**Computed maximum gap near the Fermi level and maximum atomic spin moment for fluorine interstitials**

The table lists the maximum gap near the Fermi level and maximum atomic spin moment of 8 fluorine interstitials, all calculated with PBEsol in the unnamed code.

| crystal | crystal structure | defect | max. gap near the Fermi level (eV) | max. spin moment of an atom (μB) |
|---|---|---|---|---|
| GaIn3O6 | R3 | F interstitial, cell of 41 atoms | 1.2 | 0.1 |
| Sc3AlO6 | R3 | F interstitial, cell of 41 atoms | 4.1 | 0.1 |
| LiCoO2 | R-3m | F interstitial, cell of 29 atoms | 0.2 | 0.3 |
| MgF2 | P4_2/mnm | F interstitial, cell of 25 atoms | 5.5 | 0.4 |
| SiGeO4 | Cmmm | F interstitial, cell of 25 atoms | 1.6 | 0.5 |
| MgO | rock salt | F interstitial, cell of 55 atoms | 2.6 | 0.6 |
| LiAl10CuO16 | P2/m | F interstitial, cell of 29 atoms | 2.7 | 0.6 |
| NiF2 | P4_2/mnm | F interstitial, cell of 25 atoms | 0.4 | 1.8 |

Of all entries, the F interstitial in MgF2 shows the largest maximum gap near the Fermi level and the F interstitial in LiCoO2 the smallest, with 5.5 eV and 0.2 eV respectively. No clear link between the maximum atomic spin moment and the maximum gap near the Fermi level appears among these crystals.